**Band gaps of crystals that contain oxygen**

Calculations with HSE06 in VASP gave the band gaps of the 12 crystals that contain oxygen listed here. Before these calculations, the structures had been relaxed with PBEsol. The column for mean atomic mass was derived from the chemical formula, not calculated.

| crystal | mean atomic mass (u) | band gap (eV) |
|---|---|---|
| Zr3HfO8 (Amm2) | 48 | 5.8 |
| Li7SbO6 (R3) | 19 | 5.5 |
| SrZrO3 (R3c) | 45 | 5.4 |
| ZrHf6TiO16 (Amm2) | 61 | 5.1 |
| Hf3GeO8 (Immm) | 61 | 3.9 |
| Lu2Zr2O7 (Fd-3m) | 59 | 3.8 |
| HfTiO4 (Cmmm) | 48 | 3.7 |
| Ga2O3 (R3m) | 37 | 3.7 |
| BaTiSO2 (P4/mmm) | 50 | 1.4 |
| ScInO2 (P6_3/mmc) | 48 | 0.0 |
| Ti2O3 (R-3c) | 29 | 0.0 |
| PbSeO (P2_13) | 101 | 0.0 |

The mean band gap was 5.0 eV for the 4 crystals that contain zirconium, and 2.3 eV for the rest. Comparing mean atomic mass with band gap for these crystals gave no clear tendency in either direction.